Listed below are the minimum direct gap, electron affinity and ionisation energy of 12 films with (010) faces, as obtained from calculations at the PBEsol level with Quantum ESPRESSO 7.5. The calculations were performed on structures that had been relaxed with PBE beforehand.

```
crystal	crystal structure	film	minimum direct gap (eV)	electron affinity (eV)	ionisation energy (eV)
Zr2WO6(010)	–	8 Å, W at the surface	1.432	4.128	5.560
ZrHfSeO3(010)	–	10 Å, Se at the surface	2.160	4.588	6.479
Zr2HfO6(010)	–	8 Å, Hf at the surface	2.009	1.866	3.876
Al2O3(010)	Pnnm	19.4 Å	3.168	4.277	7.443
ZrHfO4(010)	P2_1/c	9.8 Å	3.994	3.667	7.661
In3SbP2(010)	Imm2	13.1 Å	0.356	4.280	4.636
Nb2Se3(010)	P2_1/m	5.2 Å	0.293	4.480	4.771
SiGeO4(010)	P2_1/c	6.6 Å	2.834	5.647	8.481
GaInN2(010)	Pmc2_1	11.8 Å	0.485	4.700	5.185
Cd3Te2Se(010)	Imm2	13.8 Å	0.984	4.372	5.356
Ta2O5(010)	Cmmm	19.7 Å	1.920	4.759	5.673
Ga3SbP2(010)	Imm2	18.2 Å	0.551	4.134	4.577
```

Among the crystals in the table, ZrHfO4(010) has the largest minimum direct gap, at 3.994 eV, and Nb2Se3(010) has the smallest minimum direct gap, at 0.293 eV. On the whole, a higher ionisation energy is accompanied by a larger minimum direct gap.

GaInN2(010) and Zr2HfO6(010) go against this tendency. GaInN2(010) has the higher ionisation energy of the two (5.185 eV against 3.876 eV). Yet its minimum direct gap is smaller: 0.485 eV against 2.009 eV. Taking separately the 7 crystals that contain oxygen, one finds a mean minimum direct gap of 2.502 eV for them and of 0.534 eV for the rest.